## Crystals of three elements: net spin moments per atom

WC calculations in PySCF 2.15.1 supply the net spin moments per atom for the 13 crystals of three elements of this table. Structural relaxation preceded these calculations and used PBEsol. The mean atomic mass is derived from the formula alone.

| crystal | mean atomic mass (u) | net moment per atom (μB) |
|---|---|---|
| TiAl3N4 (P-43m) | 23 | 0.015 |
| KPrH2 (P-3m1) | 46 | 0.640 |
| EuTiO3 (cubic perovskite) | 50 | 1.391 |
| KSmO2 (P6_3/mmc) | 55 | 1.250 |
| Fe2CoNi (Pmmm) | 57 | 1.846 |
| CoNiCu (P3m1) | 60 | 0.736 |
| Eu2ZnAl3 (R-3m) | 75 | 2.385 |
| Eu2Al3Ga (R-3m) | 76 | 2.393 |
| Eu2Al3In (R-3m) | 83 | 2.402 |
| Ce2AsN (P3m1) | 92 | 0.502 |
| SmCuSn (P6_3mc) | 111 | 1.906 |
| VCrBi2 (P-3m1) | 130 | 1.231 |
| PrTl2Cd (Heusler) | 166 | 0.675 |

- The net spin moment per atom ranges from 0.015 μB for TiAl3N4 to 2.402 μB for Eu2Al3In.
- Sorting the table by net spin moment per atom leaves the mean atomic mass without a clear pattern.
- Averaged over the 4 crystals that contain europium, the net spin moment per atom is 2.143 μB, against 0.978 μB for the rest.